Using MACE-MPA-0 in MACE, I worked out the mean nearest-neighbour distance and density for 9 crystals that contain dysprosium, and these calculated values make up the table below. It should be said that the mean atomic mass is taken from the formula and is not an output of the calculations.

```
crystal            mean atomic mass (u)  mean nearest-neighbour distance (Å)  density (g/cm³)
DyBi (CsCl type)                    186                               3.3719           10.451
DyZnPO (R-3m)                        69                               2.3292            6.800
Dy3AlN (Pm-3m)                      106                               2.5880            8.035
RbDyPdO3 (Imm2)                      67                               2.1758            7.281
DyRh3C (Pm-3m)                       97                               2.2519           11.152
DyVO4 (I4_1/amd)                     46                               1.8399            5.525
Li2DyIn (Heusler)                    73                               2.9648            6.026
DyBi (NiAs type)                    186                               3.1919            9.497
DyMg2 (P6_3/mmc)                     70                               3.2753            4.433
```

Looking at the mean nearest-neighbour distance, the two ends of the range are DyBi (CsCl type) at 3.3719 Å and DyVO4 at 1.8399 Å. Broadly speaking, the mean atomic mass and the mean nearest-neighbour distance rise together, though there are some exceptions. Dy3AlN and DyMg2 are a case where the tendency fails, since Dy3AlN has the higher mean atomic mass (106 u compared with 70 u) but a mean nearest-neighbour distance that is smaller (2.5880 Å compared with 3.2753 Å).